Calculations with r2SCAN in VASP 6.6.1 were carried out for 18 crystals of space group Cm, and the resulting effective electron mass, formation energy, band gap and mean nearest-neighbour distance are tabulated below.

```
crystal         electron mass (mₑ)  formation energy (eV/atom)  band gap (eV)  mean nearest-neighbour distance (Å)
La3YO6                         1.3                      -3.771           4.31                                 2.34
LaY2Sc3O9                      1.1                      -3.766           3.81                                 2.14
Sc2Al3InCd3O12                 0.4                      -2.620           2.32                                 1.98
ZrSnPb2S6                      0.9                      -0.828           1.49                                 2.48
MgCd4HgSeS5                    0.2                      -0.822           1.43                                 2.52
ZnSiO3                         0.3                      -2.216           1.35                                 1.74
Y2Sc3Al3N8                     0.5                      -1.682           1.28                                 2.07
MgCd4HgSe4S2                   0.1                      -0.789           1.14                                 2.57
Cd5PbSe4S2                     0.2                      -0.694           1.11                                 2.62
Y2ScAlN4                       0.3                      -1.738           1.01                                 2.15
Tl3AsSe2S                      0.4                      -0.389           0.97                                 2.65
Zn2BeHg3S6                     0.1                      -0.544           0.91                                 2.32
Zn5CdO6                        0.2                      -1.560           0.88                                 1.99
Cd6TeSe5                       0.1                      -0.713           0.83                                 2.67
Al4Ga2Sb5As                    0.2                      -0.281           0.83                                 2.60
Cd4Te3S                        0.1                      -0.589           0.82                                 2.70
Zn3HgTe2Se2                    0.1                      -0.533           0.73                                 2.56
Ge2Bi2Se5                      0.2                      -0.267           0.48                                 2.65
```

At one end of the range lies La3YO6, whose band gap of 4.31 eV is the largest in the table. At the other end lies Ge2Bi2Se5, with 0.48 eV. Crystals with a larger band gap are generally found to have a lower formation energy, although the trend is not followed in every case. Exceptions do occur. For MgCd4HgSeS5, a band gap of 1.43 eV is found together with a formation energy of -0.822 eV/atom, and for Y2ScAlN4, a band gap of 1.01 eV together with a formation energy of -1.738 eV/atom. Thus MgCd4HgSeS5 has the larger band gap, but its formation energy is higher. Likewise, the tendency is not followed by Cd5PbSe4S2 and Zn5CdO6. For Cd5PbSe4S2, a band gap of 1.11 eV is found, against 0.88 eV for Zn5CdO6, while the formation energy of Cd5PbSe4S2 (-0.694 eV/atom) is higher than that of Zn5CdO6 (-1.560 eV/atom). Averaged over the 5 crystals that contain oxygen, the band gap comes to 2.53 eV, against 1.00 eV for the crystals that do not.